We calculated the density of states near the Fermi level and work function for 8 films with (001) faces using PW91 in GPAW, and the results are gathered in the table. The crystal structures were relaxed beforehand with PBE, a different method from the one used for the values here.

| crystal | crystal structure | film | DOS within 0.2 eV of the Fermi level (states/eV per atom) | work function (eV) |
|---|---|---|---|---|
| Rh(001) | fcc | 7.7 Å | 2.07 | 5.15 |
| Pt4Ir(001) | I4/m | 5.9 Å | 1.84 | 5.74 |
| Co(001) | fcc | 8.8 Å | 1.18 | 4.66 |
| Ta2Mo(001) | Fmmm | 6.8 Å | 1.18 | 4.72 |
| ZrNi(001) | Cmcm | 12.2 Å | 0.85 | 3.92 |
| MnSi(001) | P2_13 | 6.8 Å | 0.59 | 4.33 |
| HfN(001) | rock salt | 4.5 Å | 0.48 | 2.88 |
| TiN(001) | rock salt | 6.4 Å | 0.40 | 2.95 |

At 2.07 states/eV per atom, Rh(001) tops the table in density of states near the Fermi level, while TiN(001) sits at the bottom with 0.40 states/eV per atom. There is a general tendency for a higher density of states near the Fermi level to go with a larger work function. Do not expect it to hold for every pair. Compare Rh(001) with Pt4Ir(001). The density of states near the Fermi level is 2.07 states/eV per atom for Rh(001) and 1.84 states/eV per atom for Pt4Ir(001), so Rh(001) has the higher density of states near the Fermi level. Even so, its work function is smaller: 5.15 eV against 5.74 eV.